Calculated band gap and effective hole mass of sheets that contain sulfur

Calculations with PBE+D3(BJ) in GPAW provided the band gap and effective hole mass of 10 sheets that contain sulfur, which are listed in the table below.

```
crystal             form  band gap (eV)  hole mass (mₑ)
GaIn5Se5S   single layer            1.7           3.334
Ta2BiPS4O4      2 layers            1.9           3.137
Ga2InSe2S   single layer            1.9           2.566
WMo2Se4S2       2 layers            1.2           1.177
Mo2Se3S     single layer            1.6           0.662
MoS2        single layer            1.8           0.584
ZnPS3       single layer            2.2           0.478
SiPbCS          2 layers            0.4           0.457
W3SeS5      single layer            1.9           0.431
Sn5Se7S3        2 layers            0.8           0.327
```

The largest effective hole mass in the table belongs to GaIn5Se5S (3.334 mₑ), the smallest to Sn5Se7S3 (0.327 mₑ). No clear trend connects the band gap with the effective hole mass among these crystals.